# Films with (11-20) faces: minimum direct gap and surface energy

Using CP2K with PBE, the minimum direct gap and surface energy were calculated for 11 films with (11-20) faces, and the results are collected below.

| crystal | crystal structure | film | minimum direct gap (eV) | surface energy (J/m²) |
|---|---|---|---|---|
| LaAgO2(11-20) | R-3m | 7.7 Å | 2.69 | 0.66 |
| Al3In2Sb5(11-20) | R3m | 9.0 Å | 1.17 | 0.42 |
| Al4AsP3(11-20) | R3m | 7.9 Å | 1.56 | 0.85 |
| Ga5AsP4(11-20) | R3m | 3.9 Å | 2.03 | 0.54 |
| Ag2BrCl(11-20) | R-3m | 8.1 Å | 1.18 | 0.25 |
| AlInO3(11-20) | R3m | 6.6 Å | 1.51 | 1.15 |
| SnPb4Te2Se3(11-20) | R3m | 4.5 Å | 1.36 | 0.17 |
| ScTlS2(11-20) | P6_3/mmc | 9.5 Å | 1.46 | 0.51 |
| Ga5As4P(11-20) | R3m | 4.0 Å | 1.85 | 0.45 |
| MgSiN2(11-20) | R3m | 6.2 Å | 1.66 | 1.01 |
| MgScGaO4(11-20) | R3m | 8.3 Å | 3.06 | 1.16 |

- Crystals with a higher surface energy tend to have a larger minimum direct gap as well.
- AlInO3(11-20) and Ga5AsP4(11-20) run against this tendency. The surface energy of AlInO3(11-20) is higher (1.15 J/m² against 0.54 J/m²), yet its minimum direct gap is smaller (1.51 eV against 2.03 eV).
- Although their surface energy is almost equal, at 1.15 J/m² for AlInO3(11-20) and 1.16 J/m² for MgScGaO4(11-20), the two differ markedly in minimum direct gap: 1.51 eV against 3.06 eV.
- Averaged over the 3 crystals that contain oxygen, the minimum direct gap is 2.42 eV. For the remaining crystals the mean is 1.53 eV.
- The largest minimum direct gap in the table belongs to MgScGaO4(11-20) (3.06 eV). The smallest belongs to Al3In2Sb5(11-20) (1.17 eV).